Calculated formation energy, band gap and mean nearest-neighbour distance for crystals that contain strontium

We report the formation energy, band gap and mean nearest-neighbour distance of 12 crystals that contain strontium. All values were computed with r2SCAN in VASP.

| crystal | structure | formation energy (eV/atom) | band gap (eV) | mean nearest-neighbour distance (Å) |
|---|---|---|---|---|
| SrNbAl2O6 | I-42m | -2.96 | 0.00 | 1.98 |
| BaSrTi2O6 | I4mm | -3.47 | 2.25 | 2.09 |
| SrLaTi2O6 | I-42m | -3.56 | 0.00 | 2.10 |
| BaSrZrTiO6 | P4_2/mmc | -3.55 | 2.85 | 2.16 |
| KSrZrNbO6 | P4/nmm | -3.21 | 1.39 | 2.17 |
| SrZrO3 | R-3c | -3.64 | 4.22 | 2.18 |
| Sr2NbPbO6 | P4/mmm | -2.53 | 0.00 | 2.20 |
| Sr3HfPb2O9 | Cmmm | -2.47 | 1.10 | 2.22 |
| BaSrPb2O6 | Pmma | -1.94 | 0.48 | 2.26 |
| Na4SrCS | P-6m2 | -0.02 | 0.00 | 2.70 |
| SrLi2Ga | R-3m | -0.22 | 0.00 | 2.83 |
| NaSrIn2 | Heusler | -0.33 | 0.00 | 3.38 |

A larger mean nearest-neighbour distance usually goes with a higher formation energy in this set. An exception appears for SrZrO3 and SrNbAl2O6. Their mean nearest-neighbour distances are 2.18 Å and 1.98 Å, so the mean nearest-neighbour distance of SrZrO3 is larger. Their formation energies are -3.64 eV/atom and -2.96 eV/atom, so the formation energy of SrZrO3 is lower. NaSrIn2 has the largest mean nearest-neighbour distance in the table, at 3.38 Å. SrNbAl2O6 has the smallest, at 1.98 Å.